Density and mean nearest-neighbour distance computed for crystals of space group P2_1/c

The table below lists the density and mean nearest-neighbour distance of 15 crystals of space group P2_1/c, calculated with PET-OMat-S in UPET. The mean atomic mass follows from the formula alone and is not computed.

```
crystal,mean atomic mass (u),density (g/cm³),mean nearest-neighbour distance (Å)
OsSbSe,130.32,10.5,2.532
CoCuTe4,105.48,7.7,2.600
BaPbS2,102.16,5.3,2.881
NiIrGe2,99.04,11.1,2.419
KSb,80.43,3.3,3.243
BaSnS2,80.04,4.3,2.758
FeSbS,69.89,7.0,2.317
ZnAg2O2,62.62,6.9,2.061
Al9Ir2,57.03,5.7,2.543
TaMoO4,56.82,8.3,2.018
AgP2,56.61,4.9,2.312
Ca2ZrSnS6,48.25,3.5,2.617
Zn3P2O8,29.70,3.8,1.647
Na2CuF4,26.50,3.4,2.038
Na3BN2,17.97,2.1,1.913
```

The mean nearest-neighbour distance and the mean atomic mass tend to rise together: where the mean nearest-neighbour distance is larger, the mean atomic mass is usually higher too. Compare Ca2ZrSnS6 and FeSbS: the mean nearest-neighbour distance is 2.617 Å for Ca2ZrSnS6 and 2.317 Å for FeSbS, so Ca2ZrSnS6 has the larger mean nearest-neighbour distance. Its mean atomic mass, however, is lower: 48.25 u against 69.89 u. OsSbSe and Al9Ir2 have nearly the same mean nearest-neighbour distance, 2.532 Å and 2.543 Å, but clearly different mean atomic masses: 130.32 u and 57.03 u.